## Calculated effective hole mass and minimum direct gap: crystals of 5 elements

The table below collects the effective hole mass and minimum direct gap for 6 crystals of 5 elements, computed with revTPSS in VASP 6.6.1. Just so it's clear where the structures come from, they had been relaxed with r2SCAN beforehand, not with the method used for these values.

| crystal | structure | hole mass (mₑ) | minimum direct gap (eV) |
|---|---|---|---|
| Zn4Hg2Te4SeS | C2 | 0.118 | 0.4 |
| Mg4Hg2Te4SeS | C2 | 0.325 | 1.1 |
| LiTiSnBiO6 | R3 | 2.208 | 2.4 |
| YNbSiGeO8 | I-4m2 | 3.063 | 3.1 |
| BaCaScNbO6 | R3 | 3.212 | 3.4 |
| NbAlSiGeO8 | I-4m2 | 2.266 | 3.8 |

Broadly, crystals with a larger minimum direct gap also have a larger effective hole mass, though not every pair follows this. One exception is NbAlSiGeO8 against YNbSiGeO8: NbAlSiGeO8 has the larger minimum direct gap (3.8 eV against 3.1 eV), yet its effective hole mass is smaller, 2.266 mₑ against 3.063 mₑ.